For 6 crystals of space group Cmme, the effective electron mass, effective hole mass, mean nearest-neighbour distance and band gap were calculated with PBE, using VASP, and are collected in the table below. PBE usually underestimates band gaps compared with measurement.

<table>
<tr><th>crystal</th><th>electron mass (mₑ)</th><th>hole mass (mₑ)</th><th>mean nearest-neighbour distance (Å)</th><th>band gap (eV)</th></tr>
<tr><td>Mg2ZnSiO5</td><td>0.334</td><td>1.70</td><td>1.8169</td><td>2.4</td></tr>
<tr><td>LiCuO</td><td>0.538</td><td>0.85</td><td>1.8403</td><td>1.2</td></tr>
<tr><td>Y2ScInN4</td><td>0.305</td><td>0.39</td><td>2.3518</td><td>0.8</td></tr>
<tr><td>AgAuSe</td><td>0.483</td><td>0.65</td><td>2.4460</td><td>1.4</td></tr>
<tr><td>NaAuSe</td><td>0.518</td><td>1.00</td><td>2.5423</td><td>1.8</td></tr>
<tr><td>Mg3AsP</td><td>0.294</td><td>0.48</td><td>2.6235</td><td>0.5</td></tr>
</table>

Crystals with a larger effective hole mass tend to have a larger band gap as well, though not without exception. The trend does not hold for LiCuO and AgAuSe. Although LiCuO has the larger effective hole mass, 0.85 mₑ compared with 0.65 mₑ, its band gap of 1.2 eV is smaller than that of AgAuSe, 1.4 eV. The band gap ranges from 0.5 eV for Mg3AsP to 2.4 eV for Mg2ZnSiO5.